Crystals of three elements: calculated refractive index, maximum zone-centre phonon frequency without LO shift and minimum direct gap

The values in this table were calculated, not taken from elsewhere: refractive index, maximum zone-centre phonon frequency without LO shift and minimum direct gap for 12 crystals of three elements, from LDA runs in VASP 6.6.1.

| crystal | structure | long-wavelength refractive index | max. phonon at Γ, no LO shift (cm⁻¹) | minimum direct gap (eV) |
|---|---|---|---|---|
| CaClF | half-Heusler | 1.70 | 280.50 | 6.0 |
| BaZrO3 | cubic perovskite | 2.22 | 523.49 | 3.3 |
| VGaO4 | Cmcm | 2.12 | 967.75 | 3.2 |
| MgZnO2 | R-3m | 1.98 | 553.29 | 3.2 |
| Sc2ZnO4 | spinel | 2.14 | 640.07 | 3.0 |
| Sr2IBr3 | P-6m2 | 1.69 | 189.27 | 2.9 |
| Mg3ZnO4 | P3m1 | 1.83 | 659.48 | 2.2 |
| TiPtGe | half-Heusler | 4.38 | 252.92 | 1.8 |
| CsYTe2 | R-3m | 2.69 | 180.35 | 1.7 |
| CaZnO2 | P3m1 | 2.04 | 542.13 | 1.7 |
| Mg3ZnS4 | P4/mmm | 2.57 | 329.88 | 1.6 |
| ZrSiO4 | Cmmm | 2.13 | 851.29 | 1.3 |

The maximum zone-centre phonon frequency without LO shift ranged from 180.35 cm⁻¹ for CsYTe2 up to 967.75 cm⁻¹ for VGaO4. The maximum zone-centre phonon frequency without LO shift did not follow the refractive index in any clear way here.

I split the table into the 7 crystals that contain oxygen and the remainder. The mean maximum zone-centre phonon frequency without LO shift was 676.79 cm⁻¹ for the first group and 246.58 cm⁻¹ for the second. VGaO4 and Sc2ZnO4 had nearly the same refractive index (2.12 and 2.14) but clearly different maximum zone-centre phonon frequency without LO shift: 967.75 cm⁻¹ against 640.07 cm⁻¹.